Comparing formation energy and volume per atom across crystals that contain gallium

Below are 12 crystals that contain gallium. Their formation energy and volume per atom come from calculations with PBE in VASP 6.6.1. We did not calculate the mean atomic mass. It comes directly from the formula of each crystal.

```
crystal              formation energy (eV/atom)  mean atomic mass (u)  volume per atom (Å³)
AlGa2InSb4 (P-4m2)                        −0.14                  96.0                  31.7
Ga6BSb7 (R3m)                             −0.01                  91.5                  28.3
GaIn2SbN2 (P3m1)                           0.09                  74.9                  19.6
TbGa4Fe (Cmcm)                            −0.39                  82.3                  17.5
Ho4Ga16Co3 (P4/mmm)                       −0.50                  84.9                  17.5
Sr2GaAuO4 (P4/mmm)                        −1.70                  63.2                  15.2
GaCoPd4 (Pnma)                            −0.20                  92.4                  14.7
Al2Ga4SbN5 (P3m1)                         −0.62                  43.7                  14.2
Sc2GaN3 (P6_3/mmc)                        −1.22                  33.6                  12.9
Al4GaIn3N8 (P1)                           −0.65                  39.6                  12.7
DyGaCo12 (Fm-3c)                          −0.06                  67.1                  12.6
Al5Ga2AsN8 (P-42m)                        −0.79                  28.8                  11.5
```

- There is a trend in the table. Crystals with a higher mean atomic mass tend to have a larger volume per atom.
- An exception is GaCoPd4. Its mean atomic mass is higher than that of GaIn2SbN2, at 92.4 u against 74.9 u. Its volume per atom is smaller, though, at 14.7 Å³ against 19.6 Å³.
- DyGaCo12 and Al2Ga4SbN5 are also an exception. DyGaCo12 has the higher mean atomic mass (67.1 u against 43.7 u), but its volume per atom is smaller (12.6 Å³ against 14.2 Å³).
- The mean atomic mass of Ga6BSb7 (91.5 u) is close to that of GaCoPd4 (92.4 u). The volume per atom is not close, though. It is 28.3 Å³ for Ga6BSb7 and 14.7 Å³ for GaCoPd4.